Calculated distance to the site's neighbours and change in volume per atom of point defects in crystals that contain molybdenum

Here we give the distance to the site's neighbours and change in volume per atom of 12 point defects in crystals that contain molybdenum. The values come from SevenNet-0 calculations in SevenNet 0.13.0.

| crystal | crystal structure | defect | mean distance to neighbours (Å) | change in volume (%) |
|---|---|---|---|---|
| Cr4Mo4CN7 | P3m1 | 25% In | 2.6756 | 9.44 |
| MoSiC2 | R3m | Bi-doped, cell of 28 atoms | 2.3510 | 4.83 |
| TaWMoN3 | R3 | Bi-doped, cell of 24 atoms | 2.4810 | 3.29 |
| NbCo6Mo | P-6m2 | Au-doped, cell of 24 atoms | 2.6513 | 3.07 |
| MoN | P6_3mc | 4.17% Se | 2.3668 | 2.36 |
| MoP | WC type | Gd-doped, cell of 36 atoms | 2.6270 | 2.00 |
| W3Mo5N8 | P-6m2 | 4.17% S | 2.3259 | 1.62 |
| Cr2Mo2CN3 | P3m1 | 12.5% V | 2.0943 | 0.20 |
| AlMoB | Cmcm | 10% W | 2.3617 | 0.04 |
| MgMnMo2N4 | P-3m1 | 25% C | 2.1061 | -0.03 |
| CrMoC2 | P6_3/mmc | 25% Co | 2.0953 | -0.32 |
| CrW2MoC4 | Pmm2 | 25% Re | 2.1489 | -0.64 |

Of all crystals here, Cr4Mo4CN7 with 25% In has the largest distance to the site's neighbours. Its value is 2.6756 Å. The smallest distance to the site's neighbours belongs to Cr2Mo2CN3 with 12.5% V, with 2.0943 Å. The table shows a trend. When the distance to the site's neighbours is larger, the change in volume per atom is mostly larger too. Bi-doped MoSiC2 and Gd-doped MoP are a counterexample. With 2.6270 Å against 2.3510 Å, Gd-doped MoP has the larger distance to the site's neighbours. But its change in volume per atom is smaller: 2.00 %, against 4.83 % for Bi-doped MoSiC2. The same happens with CrW2MoC4 with 25% Re and Cr2Mo2CN3 with 12.5% V. Here CrW2MoC4 with 25% Re has the larger distance to the site's neighbours (2.1489 Å, while Cr2Mo2CN3 with 12.5% V has 2.0943 Å). Still, CrW2MoC4 with 25% Re has the smaller change in volume per atom: -0.64 % against 0.20 %. The distance to the site's neighbours is almost equal for Bi-doped MoSiC2 (2.3510 Å) and AlMoB with 10% W (2.3617 Å). The change in volume per atom is not: 4.83 % for Bi-doped MoSiC2, 0.04 % for AlMoB with 10% W.